Here are 13 point defects in crystals that contain indium with their density of states near the Fermi level and defect formation energy. The values come from PBEsol calculations run in Quantum ESPRESSO.

```
crystal     crystal structure                                                                      defect  DOS within 0.4 eV of the Fermi level (states/eV per atom)  defect formation energy (eV)
Ti4In2CN                P-3m1                                  Ti vacancy (next to 3 C), cell of 31 atoms                                                      0.538                          5.18
TaInSe2                 P-6m2                                         Ta-on-Se antisite, cell of 36 atoms                                                      0.384                          4.44
TaNbIn2N4               P-6m2                                            C interstitial, cell of 33 atoms                                                      0.127                          3.68
MnInO3               P6_3/mmc                                                Mn vacancy, cell of 29 atoms                                                      0.115                          3.01
InAg3                    Cmmm  Ag interstitial, +0.5% biaxial strain in the (110) plane, cell of 33 atoms                                                      0.284                          2.32
Ti3InN4                 Pm-3m                                  N vacancy (next to 6 Ti), cell of 31 atoms                                                      0.357                          2.08
LaInPt4                 F-43m                                                Pt vacancy, cell of 23 atoms                                                      0.446                          1.93
La2InNi2               P4/mbm                                                In vacancy, cell of 29 atoms                                                      0.716                          1.76
Zr2InC               P6_3/mmc                                         Zr-on-In antisite, cell of 32 atoms                                                      0.462                          1.40
In2Au2BiSb              P-4m2                                  In vacancy (site 2 of 2), cell of 23 atoms                                                      0.428                          1.09
In3Au2Sn                  R3m                           Sn-on-In antisite (site 2 of 3), cell of 24 atoms                                                      0.363                          0.16
AlGa2InSe6                 R3                                           Ga interstitial, cell of 31 atoms                                                      0.133                         -0.25
ScIn3              Cu3Au type                                            O interstitial, cell of 33 atoms                                                      0.445                         -2.12
```

Of all the crystals here, the O interstitial in ScIn3 has the lowest defect formation energy, -2.12 eV, and the Ti vacancy in Ti4In2CN the highest, 5.18 eV. I don't see any clear relation between density of states near the Fermi level and defect formation energy in this table. The Pt vacancy in LaInPt4 and the O interstitial in ScIn3 are close in density of states near the Fermi level, 0.446 states/eV per atom against 0.445 states/eV per atom. In defect formation energy they sit well apart, 1.93 eV against -2.12 eV. For the defect energies, atoms are exchanged with the pure elements, and the defects carry no charge.